# Change in volume per atom and distance to the site's neighbours of tin-doped crystals

For 10 tin-doped crystals, we calculated the change in volume per atom and distance to the site's neighbours with MACE-MPA-0, using MACE. The results are collected in the table below.

<table>
<tr><th>crystal</th><th>crystal structure</th><th>defect</th><th>change in volume (%)</th><th>mean distance to neighbours (Å)</th></tr>
<tr><td>Li2NbAsO6</td><td>R3</td><td>Sn-doped, cell of 40 atoms</td><td>4.282</td><td>2.096</td></tr>
<tr><td>AlGa2In3N6</td><td>P3m1</td><td>Sn-doped, cell of 36 atoms</td><td>1.442</td><td>2.122</td></tr>
<tr><td>RbGa3</td><td>I-4m2</td><td>Sn-doped, cell of 24 atoms</td><td>2.967</td><td>2.718</td></tr>
<tr><td>In4Sb3P</td><td>P-43m</td><td>Sn-doped, cell of 32 atoms</td><td>0.437</td><td>2.817</td></tr>
<tr><td>InN</td><td>zinc blende</td><td>Sn-doped, cell of 32 atoms</td><td>-0.211</td><td>2.114</td></tr>
<tr><td>Bi2SeO2</td><td>I4/mmm</td><td>Sn-doped, cell of 25 atoms</td><td>-0.707</td><td>2.267</td></tr>
<tr><td>TiTaAl4</td><td>Amm2</td><td>Sn-doped, cell of 36 atoms</td><td>1.089</td><td>2.893</td></tr>
<tr><td>La3AlC</td><td>Pm-3m</td><td>Sn-doped, cell of 40 atoms</td><td>0.498</td><td>3.667</td></tr>
<tr><td>CoSi2</td><td>fluorite</td><td>Sn-doped, cell of 24 atoms</td><td>6.806</td><td>2.671</td></tr>
<tr><td>GaInSbP</td><td>Pmm2</td><td>Sn-doped, cell of 32 atoms</td><td>-0.191</td><td>2.721</td></tr>
</table>

Within this table, the change in volume per atom and the distance to the site's neighbours show no clear relation. The change in volume per atom ranges from -0.707 % for Sn-doped Bi2SeO2 to 6.806 % for Sn-doped CoSi2. The 4 crystals that contain indium have a mean change in volume per atom of 0.369 %, the others one of 2.489 %.